## Calculated density and volume per atom for a set of crystals that contain arsenic

Gathered in the table are 7 crystals that contain arsenic, together with their density and volume per atom as calculated with VASP 6.6.1 using PBE. The mean atomic mass given in the table is not a calculated result but follows directly from the chemical formula.

```
crystal	density (g/cm³)	mean atomic mass (u)	volume per atom (Å³)
RbGaAsO4 (F-43m)	3.20	42.02	21.8
Al4As3 (Cm)	3.25	47.53	24.2
Si2As (antifluorite)	3.76	43.70	19.3
KHfAs (P6_3/mmc)	4.53	97.50	35.8
Cd2As3 (P-3m1)	6.46	89.92	23.1
Lu3Pb3As2 (P6/mmm)	6.99	162.04	38.5
RuWAs3 (cubic perovskite)	7.59	101.94	22.3
```

In most of these crystals a higher mean atomic mass is matched by a higher density, although this holds as a tendency rather than a rule. One pair that goes against it is Al4As3 and Si2As. Although Al4As3 has the higher mean atomic mass, 47.53 u compared with 43.70 u, its density of 3.25 g/cm³ is lower than the 3.76 g/cm³ of Si2As. Although its atoms are heavier, Al4As3 is the less dense of the two, because they take up more room, with a volume per atom of 24.2 Å³ against 19.3 Å³ for Si2As. The highest density in the set belongs to RuWAs3 (7.59 g/cm³), and the lowest to RbGaAsO4 (3.20 g/cm³).